For 11 crystals that contain arsenic, the shear modulus, band gap and transverse speed of sound given here were computed at the r2SCAN level using VASP.

<table>
<tr><th>crystal</th><th>structure</th><th>shear modulus (GPa)</th><th>band gap (eV)</th><th>transverse speed of sound (km/s)</th></tr>
<tr><td>Y4As2S3</td><td>P-6m2</td><td>33.39</td><td>0.0</td><td>2.77</td></tr>
<tr><td>Al3Sb2As</td><td>Imm2</td><td>35.95</td><td>1.3</td><td>2.97</td></tr>
<tr><td>Ga5BAs6</td><td>P3m1</td><td>50.49</td><td>0.2</td><td>3.10</td></tr>
<tr><td>GaInAs2</td><td>P3m1</td><td>34.32</td><td>0.2</td><td>2.52</td></tr>
<tr><td>Ga2InAs2P</td><td>Imm2</td><td>42.70</td><td>0.9</td><td>2.89</td></tr>
<tr><td>Al2CuAsSe2</td><td>I-4m2</td><td>34.78</td><td>1.2</td><td>2.81</td></tr>
<tr><td>CdSiAs2</td><td>I-42d</td><td>34.79</td><td>1.1</td><td>2.63</td></tr>
<tr><td>GaAlAs2</td><td>Pmn2_1</td><td>46.24</td><td>1.7</td><td>3.21</td></tr>
<tr><td>In2CdSnAs2P2</td><td>Fmm2</td><td>30.18</td><td>0.4</td><td>2.42</td></tr>
<tr><td>SrAs2O6</td><td>P-31m</td><td>66.85</td><td>4.3</td><td>3.69</td></tr>
<tr><td>Al3AsP2</td><td>Imm2</td><td>49.87</td><td>1.8</td><td>4.19</td></tr>
</table>

Taken as a whole, the entries with a higher transverse speed of sound also show a larger band gap in most cases. The trend does not hold for Ga5BAs6 and CdSiAs2. Although the transverse speed of sound of Ga5BAs6 is higher (3.10 km/s compared with 2.63 km/s), its band gap of 0.2 eV is smaller than the 1.1 eV of CdSiAs2. The band gap is largest for SrAs2O6 and smallest for Y4As2S3, with values of 4.3 eV and 0.0 eV respectively.